# Density of states near the Fermi level and work function computed for films with (010) faces

The table lists density of states near the Fermi level and work function for 6 films with (010) faces, calculated with r2SCAN in the unnamed plane-wave code. The calculations used structures previously relaxed with LDA.

```
crystal       crystal structure    film  DOS within 0.2 eV of the Fermi level (states/eV per atom)  work function (eV)
Ti2CoCu(010)             P2_1/m   6.0 Å                                                        0.8               3.449
NiPdGe2(010)             Pmc2_1  17.8 Å                                                        0.4               4.285
Al2CoCu(010)               Cmmm   9.8 Å                                                        0.7               4.546
Cu2AgSn(010)             P2_1/m   6.5 Å                                                        0.3               4.585
Ta2AsP(010)                Imm2  10.1 Å                                                        0.4               4.749
TiVO4(010)                 Cmmm   9.7 Å                                                        0.3               5.372
```

A higher density of states near the Fermi level tends to go with a smaller work function in this set. Counterexample: Al2CoCu(010), density of states near the Fermi level 0.7 states/eV per atom, work function 4.546 eV, against NiPdGe2(010), density of states near the Fermi level 0.4 states/eV per atom, work function 4.285 eV. The density of states near the Fermi level is higher for Al2CoCu(010), the work function larger. 3 entries contain copper. Their density of states near the Fermi level averages 0.6 states/eV per atom, compared with 0.4 states/eV per atom for the others.